Point defects in crystals that contain gallium: maximum shift of a host atom and defect formation energy

For 14 point defects in crystals that contain gallium, we calculated maximum shift of a host atom and defect formation energy with r2SCAN, using VASP 6.6.1. The results are given in the following table.

```json
[
  {"crystal": "AlGaSbAs", "crystal structure": "R3m", "defect": "Al-on-Ga antisite, cell of 28 atoms", "max. shift of a host atom (Å)": 0.02, "defect formation energy (eV)": -0.094},
  {"crystal": "Ga4InN5", "crystal structure": "I-4", "defect": "He interstitial, cell of 31 atoms", "max. shift of a host atom (Å)": 0.05, "defect formation energy (eV)": 2.197},
  {"crystal": "Ga7SbAs5P", "crystal structure": "R3m", "defect": "P-on-As antisite (site 3 of 5), cell of 42 atoms", "max. shift of a host atom (Å)": 0.07, "defect formation energy (eV)": -0.046},
  {"crystal": "Al4Ga4As3P5", "crystal structure": "Cm", "defect": "As-on-P antisite (site 1 of 5), cell of 32 atoms", "max. shift of a host atom (Å)": 0.08, "defect formation energy (eV)": 0.159},
  {"crystal": "Ga2In3As5", "crystal structure": "R3m", "defect": "In-on-As antisite (site 5 of 5), cell of 30 atoms", "max. shift of a host atom (Å)": 0.13, "defect formation energy (eV)": 2.110},
  {"crystal": "GaInP2", "crystal structure": "P3m1", "defect": "Ga-on-In antisite, cell of 36 atoms", "max. shift of a host atom (Å)": 0.15, "defect formation energy (eV)": -0.395},
  {"crystal": "GaInSbP", "crystal structure": "Pmm2", "defect": "Li interstitial, cell of 33 atoms", "max. shift of a host atom (Å)": 0.15, "defect formation energy (eV)": -0.208},
  {"crystal": "AlGa5As6", "crystal structure": "P3m1", "defect": "As-on-Ga antisite (site 5 of 5), cell of 36 atoms", "max. shift of a host atom (Å)": 0.20, "defect formation energy (eV)": 2.256},
  {"crystal": "Ga2SbAs", "crystal structure": "P-4m2", "defect": "As-on-Ga antisite, cell of 32 atoms", "max. shift of a host atom (Å)": 0.24, "defect formation energy (eV)": 1.779},
  {"crystal": "Al4GaB3P8", "crystal structure": "Cm", "defect": "P vacancy (site 1 of 6), cell of 31 atoms", "max. shift of a host atom (Å)": 0.49, "defect formation energy (eV)": 2.538},
  {"crystal": "Al2GaIn3N6", "crystal structure": "P3m1", "defect": "H interstitial, cell of 37 atoms", "max. shift of a host atom (Å)": 0.50, "defect formation energy (eV)": 1.913},
  {"crystal": "Ga2Se3", "crystal structure": "Cc", "defect": "Se vacancy (site 1 of 3), cell of 29 atoms", "max. shift of a host atom (Å)": 0.74, "defect formation energy (eV)": 2.738},
  {"crystal": "AlGa2Sb3", "crystal structure": "P3m1", "defect": "Sb vacancy (next to 3 Al and 1 Ga), cell of 23 atoms", "max. shift of a host atom (Å)": 0.75, "defect formation energy (eV)": 3.563},
  {"crystal": "Al4GaSb5", "crystal structure": "Imm2", "defect": "Sb interstitial, cell of 31 atoms", "max. shift of a host atom (Å)": 1.84, "defect formation energy (eV)": 3.559}
]
```

The defect formation energy and the maximum shift of a host atom tend to rise together: a higher defect formation energy usually comes with a larger maximum shift of a host atom. An exception is found in the He interstitial in Ga4InN5 and the Ga-on-In antisite in GaInP2. The defect formation energy is 2.197 eV for the He interstitial in Ga4InN5 and −0.395 eV for the Ga-on-In antisite in GaInP2, so the He interstitial in Ga4InN5 has the higher defect formation energy, while its maximum shift of a host atom, 0.05 Å, is smaller than that of the Ga-on-In antisite in GaInP2, 0.15 Å. The highest defect formation energy in the table belongs to the Sb vacancy in AlGa2Sb3, at 3.563 eV, and the lowest to the Ga-on-In antisite in GaInP2, at −0.395 eV. Although the Sb vacancy in AlGa2Sb3 and the Sb interstitial in Al4GaSb5 are very close in defect formation energy, at 3.563 eV and 3.559 eV, their values of the maximum shift of a host atom, 0.75 Å and 1.84 Å, are clearly apart. The mean defect formation energy is 2.225 eV for the crystals outside the group of 5 that contain phosphorus, and 0.410 eV within that group. All defects considered are neutral. Their energies are given for atoms exchanged with the pure elements.